For 11 sheets that contain hafnium, the energy above the bulk, mean nearest-neighbour distance and layer spacing were determined by calculation. The method was SevenNet-0+D3(BJ) and the code was SevenNet.

```
crystal,form,energy above the bulk (J/m²),mean nearest-neighbour distance (Å),layer spacing (Å)
HfSe2,2 layers,0.5,2.672,6.0309
HfSeS,5 layers,0.5,2.581,5.8416
Hf3TiS8,2 layers,0.4,2.490,5.6892
ZrHf2Se4S2,2 layers,0.4,2.595,5.9261
HfS2,4 layers,0.4,2.538,5.7298
ZrHf2S6,4 layers,0.4,2.541,5.7164
Hf3SeS5,2 layers,0.4,2.541,5.7950
Hf4Se3S5,2 layers,0.4,2.567,5.8633
Hf2SnS6,2 layers,0.4,2.547,5.7559
ZrHfSn2S8,2 layers,0.4,2.559,5.7074
HfSnSe2S2,2 layers,0.4,2.592,5.8297
```

A larger mean nearest-neighbour distance is, for the most part, accompanied by a larger layer spacing. Comparing ZrHfSn2S8 with Hf3SeS5 illustrates a departure from the trend. With a mean nearest-neighbour distance of 2.559 Å against 2.541 Å, ZrHfSn2S8 might be expected to follow the pattern, yet its layer spacing of 5.7074 Å is smaller than the 5.7950 Å found for Hf3SeS5.